# Table of volume per atom and formation energy for crystals that contain mercury

For 7 crystals that contain mercury, the volume per atom and formation energy were calculated at the PET-MAD-S 1.6 level using UPET 0.3.1. The results are collected in the following table. The mean atomic mass follows from the formula alone and is not computed.

```
crystal     structure  volume per atom (Å³)  formation energy (eV/atom)  mean atomic mass (u)
AuHgPbSb2          Cm                27.981                       0.045                169.66
Hg2TeSe           R3m                32.662                      -0.222                151.94
Hg2SnTeSe2       Imm2                26.654                      -0.206                134.24
CdHg2Te2S        P3m1                32.053                      -0.350                133.47
Hg2SeS         P6_3mc                27.945                      -0.235                128.05
HgSnN2            R3m                16.337                       0.648                 86.83
Zn6HgPbS8        P3m1                21.783                      -0.821                 66.03
```

Crystals with a larger volume per atom tend to have a higher mean atomic mass as well. The trend does not hold for every pair. Hg2TeSe has the larger volume per atom (32.662 Å³ against 27.981 Å³), yet its mean atomic mass is lower than that of AuHgPbSb2 (151.94 u against 169.66 u). At one end of the volume per atom range stands Hg2TeSe with 32.662 Å³. At the other end stands HgSnN2 with 16.337 Å³. Averaged over the 3 crystals that contain tellurium, the volume per atom is 30.456 Å³, compared with 23.512 Å³ for the remaining crystals. Although the volume per atom of AuHgPbSb2 (27.981 Å³) nearly equals that of Hg2SeS (27.945 Å³), the mean atomic mass differs clearly, 169.66 u for AuHgPbSb2 and 128.05 u for Hg2SeS.